Computed volume per atom and shear modulus of crystals of two elements

I ran PBE+D3(BJ) calculations in the unnamed code for 12 crystals of two elements, and the table gives the resulting volume per atom and shear modulus.

| crystal | structure | volume per atom (Å³) | shear modulus (GPa) |
|---|---|---|---|
| ZnO | P4_2/mnm | 12.6 | 32 |
| V2O5 | P-1 | 13.3 | 26 |
| FeSe2 | Pa-3 | 15.5 | 110 |
| IrS2 | CdI2 type | 16.8 | 40 |
| IrS2 | P6_3/mmc | 17.5 | 25 |
| PtSe2 | Pa-3 | 19.5 | 36 |
| GaS | P6_3mc | 21.5 | 22 |
| HfSe2 | Pca2_1 | 22.3 | 38 |
| ZrSe2 | CdI2 type | 24.3 | 26 |
| CdCl2 | R-3m | 25.2 | 10 |
| TeSe3 | P3_121 | 26.5 | 16 |
| InTe | R3m | 35.2 | 14 |

The largest volume per atom in the table belongs to InTe (35.2 Å³), and the smallest to ZnO (12.6 Å³). The shear modulus and the volume per atom broadly move in opposite directions. Crystals with a higher shear modulus mostly have a smaller volume per atom. One departure from the trend: HfSe2 has a higher shear modulus than V2O5 (38 GPa versus 26 GPa), while its volume per atom is larger (22.3 Å³ versus 13.3 Å³). The same departure from the tendency appears for IrS2 (CdI2 type) and ZnO. Although IrS2 (CdI2 type) has the higher shear modulus of the two (40 GPa versus 32 GPa), its volume per atom is larger: 16.8 Å³ against 12.6 Å³.